**Calculated ionisation energy and minimum direct gap for films with (001) faces that contain arsenic**

r2SCAN calculations with GPAW 26.7.0 were performed for 6 films with (001) faces that contain arsenic, and the resulting ionisation energy and minimum direct gap are given in the table.

| crystal | crystal structure | film | ionisation energy (eV) | minimum direct gap (eV) |
|---|---|---|---|---|
| YAsO4(001) | I4_1/a | 11.1 Å | 7.7 | 4.65 |
| AlAs(001) | Pa-3 | 3.5 Å | 5.9 | 2.47 |
| GaAs(001) | Pa-3 | 10.4 Å | 5.1 | 0.93 |
| In2AsP(001) | P2_13 | 11.1 Å | 5.2 | 0.80 |
| InAs(001) | Pa-3 | 11.1 Å | 5.0 | 0.61 |
| PdPtAs4(001) | P2_1/c | 6.0 Å | 5.1 | 0.47 |

As a general tendency, crystals whose minimum direct gap is larger also have a higher ionisation energy. This tendency is not followed by GaAs(001) and In2AsP(001). Although the minimum direct gap of GaAs(001) is larger (0.93 eV against 0.80 eV), its ionisation energy of 5.1 eV is lower than the 5.2 eV of In2AsP(001). Among the crystals listed, YAsO4(001) exhibits the highest ionisation energy, at 7.7 eV, while InAs(001) exhibits the lowest, at 5.0 eV.